Density of states near the Fermi level, mean nearest-neighbour distance, elastic constant C11 and elastic constant C44 of crystals that contain lithium

Listed below are 8 crystals that contain lithium together with their density of states near the Fermi level, mean nearest-neighbour distance, elastic constant C11 and elastic constant C44, each obtained from an AM05 calculation in SIESTA.

```
crystal  structure  DOS within 0.2 eV of the Fermi level (states/eV per atom)  mean nearest-neighbour distance (Å)  C11 (GPa)  C44 (GPa)
LiTl         Fd-3m                                                      0.353                                 3.06      23.22         14
LiInSe      P4/mmm                                                      0.355                                 2.68      51.76          4
LiAg     CsCl type                                                      0.292                                 2.70      62.77         40
LiGa         Fd-3m                                                      0.178                                 2.68      71.53         54
LiAl         Fd-3m                                                      0.202                                 2.74      80.58         61
LiGa2Pd    Heusler                                                      0.229                                 2.64     101.90         71
LiAg7        Fm-3m                                                      0.287                                 2.86     122.51         62
LiGa2Pt    Heusler                                                      0.219                                 2.64     126.52         72
```

Crystals with a higher elastic constant C44 tend, on the whole, to have a higher elastic constant C11 as well. One departure from the trend involves LiTl and LiInSe. The elastic constant C44 is 14 GPa for LiTl and 4 GPa for LiInSe, whereas the elastic constant C11 is 23.22 GPa and 51.76 GPa respectively, so the elastic constant C11 of LiTl is lower despite its higher elastic constant C44. In terms of elastic constant C11, LiGa2Pt (126.52 GPa) and LiTl (23.22 GPa) mark the two ends of the range.